The defect formation energy and density of states near the Fermi level of point defects in crystals that contain zirconium

For 14 point defects in crystals that contain zirconium, the table gives the defect formation energy and density of states near the Fermi level. These are calculated values, obtained with PBE+D3(BJ) in GPAW.

```
crystal     crystal structure                                                                        defect  defect formation energy (eV)  DOS within 0.4 eV of the Fermi level (states/eV per atom)
ZrTe2               CdI2 type  Zr interstitial, −0.75% biaxial strain in the (0001) plane, cell of 28 atoms                          -1.0                                                      0.416
ZrSnTe4                  P2/m                   Sn-on-Te antisite (next to 2 Sn and 1 Zr), cell of 24 atoms                           0.3                                                      0.419
ZrCl3                P6_3/mcm                                             Zr interstitial, cell of 25 atoms                           1.6                                                      0.496
ZrHf4TeSe9               P3m1                                             Cu interstitial, cell of 46 atoms                           0.4                                                      0.167
ZrHfTeS3                 P3m1                                     S vacancy (site 2 of 3), cell of 23 atoms                           4.1                                                      0.361
Zr2Te3Se                 P3m1                                             Se interstitial, cell of 25 atoms                           0.6                                                      0.435
ZrTiSe4                  P2/m                          Se vacancy (next to 2 Ti and 1 Zr), cell of 23 atoms                           2.2                                                      0.349
ZrTiSe2S2               P-3m1                                                  Zr vacancy, cell of 23 atoms                           8.8                                                      0.506
ZrSe3                  P2_1/m                                             Se interstitial, cell of 33 atoms                           3.0                                                      0.165
ZrHfTe2S2                  Pm                             Zr-on-Hf antisite (site 2 of 2), cell of 24 atoms                          -0.1                                                      0.216
ZrTeSe                  P-6m2                                                  Se vacancy, cell of 23 atoms                           2.0                                                      0.484
ZrBr3                P6_3/mcm                                              B interstitial, cell of 25 atoms                           3.6                                                      0.263
ZrMoS4                  P-6m2                                           Mo-on-Zr antisite, cell of 24 atoms                           1.8                                                      0.327
ZrHfTe2Se2                 Pm                                             Se interstitial, cell of 25 atoms                           1.8                                                      0.355
```

In this table, the Zr vacancy in ZrTiSe2S2 has the highest defect formation energy, at 8.8 eV, and the Zr interstitial in ZrTe2 the lowest, at -1.0 eV. Knowing the defect formation energy of a crystal here tells you little about its density of states near the Fermi level. The defects are neutral, and their energies are for atoms exchanged with the pure elements.